Gap between filled and empty levels and defect formation energy across a set of point defects in crystals that contain zirconium

We calculated the gap between filled and empty levels and defect formation energy of 14 point defects in crystals that contain zirconium with PBE, running the calculations in Quantum ESPRESSO 7.5. The table gathers the results.

```
crystal     crystal structure                                                                 defect  gap between filled and empty levels (eV)  defect formation energy (eV)
Ba2ZrHfO6              P4/mmm                                           Ba vacancy, cell of 29 atoms                                      0.00                          8.23
Zr2HfTiO8                  Pm                                       H interstitial, cell of 25 atoms                                      1.09                          2.64
ZrTiPb2O6                Imm2                                    Ti-on-Zr antisite, cell of 40 atoms                                      2.51                          0.82
Zr3N4                   Fd-3m                                      Cu interstitial, cell of 29 atoms                                      0.00                          2.45
BaZrO3                 P4/mmm  Ba vacancy, +1.5% biaxial strain in the (001) plane, cell of 29 atoms                                      0.00                          8.31
ZrHfO4                     Pc                                      Li interstitial, cell of 25 atoms                                      0.00                          1.15
ZrSi4GeN8                 I-4                             N vacancy (next to 2 Si), cell of 27 atoms                                      0.19                          2.95
ZrSi5N8                   I-4                             N vacancy (next to 3 Si), cell of 27 atoms                                      0.28                          4.57
Ba2ZrTiO6                P4mm                             O vacancy (next to 2 Zr), cell of 29 atoms                                      0.00                          6.49
Zr2SiGeO8                 I-4                      Ge-on-Zr antisite (site 2 of 2), cell of 24 atoms                                      1.51                          8.28
ZrHfCd2O6                  R3                      Zr-on-Cd antisite (site 2 of 2), cell of 30 atoms                                      0.02                         -3.30
ZrTi2Pb3O9               P4mm                             Ti vacancy (site 2 of 2), cell of 29 atoms                                      0.37                         12.03
ZrCd2O4                spinel                                            O vacancy, cell of 27 atoms                                      1.61                          4.04
Zr2HfSiO8                Cmm2                      Hf-on-Zr antisite (site 1 of 2), cell of 24 atoms                                      2.60                         -0.38
```

For gap between filled and empty levels and defect formation energy, this table shows no clear relation. Splitting the table helps here. Crystals that contain barium, 3 in all, average 0.00 eV in gap between filled and empty levels, and the rest average 0.93 eV.

These are neutral defects. Their energies are for exchanging atoms with the pure elements.